The table lists the density of states near the Fermi level and work function of 8 films with (0001) faces. All values were calculated with RPBE in SIESTA 5.4.2. All structures were first relaxed. This was done with PBEsol.

```
crystal        crystal structure                     film  DOS within 0.2 eV of the Fermi level (states/eV per atom)  work function (eV)
InCu3O2(0001)               R-3m                    9.7 Å                                                        0.1                 4.4
FeIrRu(0001)                   –  13 Å, Fe at the surface                                                        1.2                 4.3
AgIrRu(0001)                   –  13 Å, Ag at the surface                                                        0.8                 4.6
Ti3Sn(0001)             P6_3/mmc                    4.7 Å                                                        2.0                 3.7
Mn3Sn(0001)             P6_3/mmc                    8.5 Å                                                        1.0                 4.1
VSi2(0001)                P6_222                    8.5 Å                                                        0.5                 3.9
CoIrRu(0001)                   –  13 Å, Co at the surface                                                        1.3                 4.4
IrRu2(0001)                    –  13 Å, Ru at the surface                                                        1.2                 4.8
```

Of all the crystals, IrRu2(0001) has the largest work function. It is 4.8 eV. At the other end stands Ti3Sn(0001), with 3.7 eV. In this table, knowing the work function does not tell us much about the density of states near the Fermi level. On average, the work function is 4.5 eV for the crystals that contain iridium, of which there are 4. It is 4.0 eV for the rest.